Calculated density of states near the Fermi level and Fermi velocity of 10 crystals that contain silver. Method r2SCAN+D3(BJ), program VASP. The structures used had been relaxed with PBEsol. Mean atomic mass follows from the formula, not from the calculations.

\begin{tabular}{lrrrr}
\hline
crystal & structure & DOS within 0.2 eV of the Fermi level (states/eV per atom) & mean Fermi velocity (×10⁵ m/s) & mean atomic mass (u) \\
\hline
ZnAg & CsCl type & 0.230 & 14.787 & 86.6 \\
BaAg2Pb & R-3m & 0.286 & 7.246 & 140.1 \\
AlCuAg2 & I-4m2 & 0.298 & 10.715 & 76.6 \\
AlAg & R-3m & 0.314 & 9.637 & 67.4 \\
Li2CdAg & F-43m & 0.345 & 9.772 & 58.5 \\
AgO & P4\_2/mmc & 0.425 & 3.650 & 61.9 \\
AgBi2 & I4/mmm & 0.505 & 9.597 & 175.3 \\
BaGaAg2 & R-3m & 0.508 & 5.985 & 105.7 \\
LaAg2 & P6/mmm & 0.831 & 4.443 & 118.2 \\
GdAg & CsCl type & 1.009 & 4.395 & 132.6 \\
\hline
\end{tabular}

Crystals with a higher Fermi velocity mostly have a lower density of states near the Fermi level. Li2CdAg and BaAg2Pb go against this. Li2CdAg has the higher Fermi velocity (9.772 ×10⁵ m/s against 7.246 ×10⁵ m/s) but a higher density of states near the Fermi level (0.345 states/eV per atom against 0.286 states/eV per atom). ZnAg tops the table in Fermi velocity with 14.787 ×10⁵ m/s, and AgO comes last with 3.650 ×10⁵ m/s.